## Caesium vacancies: calculated maximum shift of a host atom, outward shift of the neighbours and defect formation energy

Listed below are 10 caesium vacancies together with their maximum shift of a host atom, outward shift of the neighbours and defect formation energy, as calculated with MACE-MPA-0 in MACE.

| crystal | crystal structure | defect | max. shift of a host atom (Å) | mean outward shift of neighbours (Å) | defect formation energy (eV) |
|---|---|---|---|---|---|
| CsKH2F4 | I422 | Cs vacancy, −1.5% biaxial strain in the (001) plane, cell of 31 atoms | 1.08 | 0.02 | 4.33 |
| Cs3NbO8 | I-42m | Cs vacancy (12-fold site), cell of 47 atoms | 0.24 | 0.08 | 3.20 |
| Cs2LiYCl6 | Fm-3m | Cs vacancy, cell of 29 atoms | 0.23 | 0.05 | 4.24 |
| CsBC7 | Amm2 | Cs vacancy, cell of 35 atoms | 0.23 | -0.04 | 0.90 |
| Cs3Sb2Br9 | P-3m1 | Cs vacancy (site 2 of 2), cell of 27 atoms | 0.19 | -0.02 | 3.86 |
| CsHgF3 | P4/mmm | Cs vacancy, −1.2% biaxial strain in the (001) plane, cell of 29 atoms | 0.15 | 0.13 | 4.61 |
| CsCl | rock salt | Cs vacancy, cell of 31 atoms | 0.15 | 0.15 | 2.86 |
| CsRbGeF6 | F-43m | Cs vacancy, cell of 35 atoms | 0.07 | 0.07 | 5.25 |
| CsLuS2 | P6_3/mmc | Cs vacancy, cell of 31 atoms | 0.03 | 0.02 | 1.87 |
| CsClO4 | F-43m | Cs vacancy, cell of 23 atoms | 0.01 | 0.01 | 5.69 |

The defect formation energy does not follow the outward shift of the neighbours in any recognisable way across this set. Of the crystals in the table, the Cs vacancy in CsCl has the largest outward shift of the neighbours, at 0.15 Å, and the Cs vacancy in CsBC7 the smallest, at -0.04 Å. We treat the defects as neutral, and take the pure elements as the source and sink of the exchanged atoms.